For 14 crystals of three elements, the table shows the Debye temperature, volume per atom and shear modulus. These were obtained from SevenNet-l3i5 calculations in SevenNet.

| crystal | structure | elastic Debye temperature (K) | volume per atom (Å³) | shear modulus (GPa) |
|---|---|---|---|---|
| Sc2CdTe4 | I-4 | 132.6 | 37.72 | 8.0 |
| MgHgS2 | R3m | 204.3 | 25.07 | 15.3 |
| MgZn2Se3 | I-4m2 | 230.3 | 24.76 | 17.6 |
| CoRu2Sn | Heusler | 254.3 | 14.66 | 36.5 |
| Nb3Al3N8 | Pm | 448.1 | 13.69 | 42.0 |
| Mn6AlIn | Pm-3 | 383.9 | 12.51 | 56.0 |
| Fe3Co2Pd5 | C2/m | 346.8 | 13.69 | 61.1 |
| Fe3Ni8Au | Pmmm | 383.1 | 11.71 | 66.7 |
| Co3NiCu4 | Pm | 410.2 | 11.29 | 68.1 |
| Al2GaF9 | P4/mmm | 658.8 | 12.66 | 69.4 |
| BaTaO3 | cubic perovskite | 413.9 | 14.09 | 77.8 |
| MgMn2B2 | Cmmm | 613.1 | 10.05 | 83.0 |
| YSc2N3 | I4/mmm | 711.3 | 12.73 | 122.3 |
| Zr2HfN3 | Immm | 527.9 | 12.05 | 122.9 |

Crystals with a higher Debye temperature mostly have a higher shear modulus as well. There are exceptions. Compare Nb3Al3N8 with Fe3Ni8Au. The Debye temperature is higher for Nb3Al3N8 (448.1 K) than for Fe3Ni8Au (383.1 K). Still, the shear modulus of Nb3Al3N8 is lower, at 42.0 GPa against 66.7 GPa. The Debye temperature ranges from 132.6 K for Sc2CdTe4 to 711.3 K for YSc2N3. If only the 3 crystals that contain nitrogen are counted, the mean Debye temperature is 562.4 K. The other crystals give a mean of 366.5 K.